Results for crystals with the cubic perovskite structure: band gap and lattice parameter a

The values below are band gap and lattice parameter a of 8 crystals with the cubic perovskite structure, computed with PW91 as implemented in Quantum ESPRESSO. The mean atomic mass is not a calculated result but follows from the formula. With PW91, calculated band gaps usually come out smaller than measured values.

| crystal | band gap (eV) | a (Å) | mean atomic mass (u) |
|---|---|---|---|
| CaHfO3 | 3.7 | 4.0990 | 53 |
| CaTiO3 | 1.9 | 3.8803 | 27 |
| BaTiO3 | 1.8 | 4.0177 | 47 |
| TaAgO3 | 1.7 | 3.9818 | 67 |
| PbTiO3 | 1.7 | 3.9632 | 61 |
| BaSnO3 | 0.4 | 4.1769 | 61 |
| TlBiO3 | 0.0 | 4.3060 | 92 |
| CsBiO3 | 0.0 | 4.4052 | 78 |

Where the mean atomic mass is higher, the band gap is usually smaller. TaAgO3 has a higher mean atomic mass than BaSnO3 (67 u against 61 u), yet its band gap is larger: 1.7 eV against 0.4 eV.